### How crystals of space group Cm compare: density, formation energy and mean nearest-neighbour distance

GPAW was used to compute the density, formation energy and mean nearest-neighbour distance of 8 crystals of space group Cm with r2SCAN. The table collects the results. The mean atomic mass is simply worked out from the chemical formula, not from the calculations.

\begin{tabular}{lrrrr}
\hline
crystal & density (g/cm³) & mean atomic mass (u) & formation energy (eV/atom) & mean nearest-neighbour distance (Å) \\
\hline
TaNb3As2P2 & 8.33 & 84 & -0.921 & 2.56 \\
B4PN3 & 3.29 & 15 & -0.638 & 1.63 \\
AlGa4SbAs4 & 5.03 & 73 & -0.433 & 2.48 \\
W2MoSi5Ge & 9.10 & 75 & -0.278 & 2.59 \\
Al2InBi2As & 5.99 & 110 & -0.173 & 2.60 \\
SiSn7 & 5.40 & 107 & 0.077 & 2.72 \\
Si3GeSn2 & 4.39 & 66 & 0.114 & 2.46 \\
Si5Ge2C5 & 3.57 & 29 & 0.577 & 1.84 \\
\hline
\end{tabular}

At the top for mean nearest-neighbour distance stands SiSn7, with 2.72 Å. At the bottom stands B4PN3, with 1.63 Å. As a rule, the mean nearest-neighbour distance goes up with the mean atomic mass. It is a tendency, not a law. The tendency does not hold for TaNb3As2P2 and W2MoSi5Ge. With 84 u against 75 u, TaNb3As2P2 has the higher mean atomic mass, but with 2.56 Å against 2.59 Å, its mean nearest-neighbour distance is smaller.